Computed band gaps of crystals of space group P2/m

For 9 crystals of space group P2/m, the table gives the band gaps as calculated with HSE06. The calculations were run in the unnamed plane-wave code. These values were computed on structures that had already been relaxed with r2SCAN. I added the mean atomic mass for comparison. It comes from the formula, not from the calculations.

| crystal | band gap (eV) | mean atomic mass (u) |
|---|---|---|
| BeSnPb2Te4 | 0.00 | 131.57 |
| Zr2HfTiO8 | 3.95 | 44.73 |
| Li2YSbTe2Se2 | 1.09 | 79.71 |
| ZnSnPb2Te4 | 0.00 | 138.61 |
| HfTiW2O8 | 0.00 | 60.17 |
| MgSnPb2Te4 | 0.40 | 133.48 |
| ZrTi3O8 | 3.52 | 30.23 |
| HgSnPb2Te4 | 0.00 | 155.51 |
| Li2YSbTe4 | 1.29 | 91.87 |

Taking the 6 crystals that contain tellurium on their own, their band gap averages 0.46 eV, against 2.49 eV for the rest. Crystals with a higher mean atomic mass mostly have a smaller band gap. Compare MgSnPb2Te4 and HfTiW2O8: the mean atomic mass is higher for MgSnPb2Te4 (133.48 u, against 60.17 u), but the band gap is larger (0.40 eV, against 0.00 eV).